### Computed transverse speed of sound and elastic constant C13 for crystals that contain silver

For 12 crystals that contain silver, the table gives the transverse speed of sound and elastic constant C13 as calculated with PET-OMat-S in UPET 0.3.1.

| crystal | transverse speed of sound (km/s) | C13 (GPa) |
|---|---|---|
| Co2Cu2Ag (R3m) | 2.36 | 79.2 |
| CdNi2Ag2Ge (P-6m2) | 1.83 | 75.6 |
| Al9CuAg2 (P4/mmm) | 1.26 | 67.2 |
| Mn2NiAgSb2 (R3m) | 1.86 | 63.3 |
| Al2NiAg (P-6m2) | 2.52 | 62.7 |
| NiAgSb2 (P-3m1) | 1.87 | 59.7 |
| In2AgAuPd2 (P-6m2) | 1.08 | 52.5 |
| Al2AgAsSe2 (I-4m2) | 2.31 | 44.6 |
| LaAgSb2 (P4/nmm) | 2.06 | 38.8 |
| Ca3Ag3SbP2 (P-6) | 2.49 | 35.8 |
| BaAg2Se2 (I4/mmm) | 1.62 | 33.8 |
| Rb3Ag3As2 (R-3m) | 1.16 | 15.9 |

The data show no clear connection between the elastic constant C13 and the transverse speed of sound.